# Computed lattice parameter b, mean nearest-neighbour distance and lattice parameter c for selected crystals of space group Pmm2 that contain iodine

The values in the table were not taken from experiment but calculated with PBE in CP2K 2026.2: they gave the lattice parameter b, mean nearest-neighbour distance and lattice parameter c of 6 crystals of space group Pmm2 that contain iodine.

```
crystal   b (Å)  mean nearest-neighbour distance (Å)  c (Å)
BaPbPI   5.2471                                 3.01  8.571
CaPbPI   4.7168                                 2.83  8.492
BaPbAsI  5.4296                                 3.06  8.451
SrPbPI   4.9487                                 2.92  8.571
BaCaAsI  5.0928                                 3.00  7.737
BaCaIN   4.3155                                 2.62  7.894
```

Of all entries, BaPbAsI had the largest mean nearest-neighbour distance (3.06 Å) and BaCaIN the smallest mean nearest-neighbour distance (2.62 Å). When we ranked the crystals by lattice parameter b, they fell into just the same sequence as when ranked by mean nearest-neighbour distance. The series CaPbPI 2.83 Å, SrPbPI 2.92 Å, BaPbPI 3.01 Å replaced a single element by the next one down its group, and each replacement raised the mean nearest-neighbour distance.